The minimum direct gaps of 13 crystals that contain oxygen are given below. These values come from calculations with PBE in CP2K. All crystal structures had been optimized with PBEsol before the calculations. The calculations do not produce the mean atomic mass. That value is fixed by the composition of each crystal.

```
crystal,mean atomic mass (u),minimum direct gap (eV)
NbBiO4 (P-1),61.0,2.569
Sr2MoPbO6 (Fm-3m),57.4,0.334
Sr2ZrHfO6 (Pmm2),54.1,3.897
HfSiSn2O8 (Pm),47.7,1.982
Mg2Cd3O5 (Imm2),46.6,0.663
Zr2HfTiO8 (I-4),44.7,3.475
La2ScAlO6 (Fm-3m),44.6,3.042
RuO2 (fluorite),44.4,1.095
TaNb2AsO10 (P-4),43.0,3.051
CaZrGa2O6 (R32),36.7,3.526
GeO2 (Ima2),34.9,3.829
ZrSiO4 (P-3m1),30.6,3.990
Al2O3 (R3m),20.4,4.166
```

For Al2O3 the minimum direct gap is 4.166 eV, the largest value in the table. For Sr2MoPbO6 it is 0.334 eV, the smallest value. Compare any two crystals in the table. In most cases, the one with the higher mean atomic mass has the smaller minimum direct gap. An exception to the trend: Sr2ZrHfO6 has a higher mean atomic mass than RuO2 (54.1 u against 44.4 u), but a larger minimum direct gap (3.897 eV against 1.095 eV). Next, compare NbBiO4 with Mg2Cd3O5. This comparison also goes against the tendency. The mean atomic mass is 61.0 u for NbBiO4 and 46.6 u for Mg2Cd3O5, so the mean atomic mass of NbBiO4 is higher. The minimum direct gap is 2.569 eV for NbBiO4 and 0.663 eV for Mg2Cd3O5. Thus the minimum direct gap of NbBiO4 is larger than that of Mg2Cd3O5. Compare La2ScAlO6 and RuO2. Their mean atomic masses are nearly equal, 44.6 u and 44.4 u. Their minimum direct gaps differ clearly, 3.042 eV against 1.095 eV. Some crystals here contain zirconium, namely 4 of them. Their minimum direct gap averages 3.722 eV. The rest average 2.303 eV.